The 10 crystals that contain iron in the table come with their volume per atom, maximum atomic spin moment and formation energy. These are PBE results from VASP. The column for mean atomic mass comes from the formula alone.

| crystal | volume per atom (Å³) | mean atomic mass (u) | max. spin moment of an atom (μB) | formation energy (eV/atom) |
|---|---|---|---|---|
| FeCo3Pt3Mo (P-4m2) | 13.4 | 114.23 | 2.96 | -0.12 |
| Fe7Co (Im-3m) | 11.5 | 56.23 | 2.44 | -0.02 |
| Sc2Fe2Sn (P4/mbm) | 17.9 | 64.06 | 2.11 | -0.26 |
| V7GaFe2Au2 (Pmmm) | 13.8 | 77.66 | 1.97 | -0.07 |
| FeNiB (Amm2) | 8.9 | 41.78 | 1.90 | -0.25 |
| Ti10FeSb5 (I422) | 18.0 | 71.46 | 1.51 | -0.47 |
| Fe6W7B8 (P2/m) | 10.3 | 81.35 | 1.34 | -0.32 |
| Ti5FeSn3 (P6_3/mcm) | 17.9 | 72.37 | 0.02 | -0.35 |
| Hf9FeRe4 (P6_3/mmc) | 19.2 | 171.94 | 0.00 | -0.31 |
| FeNiSi4 (P4/mmm) | 13.1 | 37.81 | 0.00 | -0.37 |

The maximum atomic spin moment tends to follow the formation energy. Higher values of one mostly come with higher values of the other. An example against the trend: Hf9FeRe4 has a formation energy of -0.31 eV/atom, Ti10FeSb5 one of -0.47 eV/atom. The maximum atomic spin moment of Hf9FeRe4 is 0.00 μB, which is smaller than 1.51 μB for Ti10FeSb5.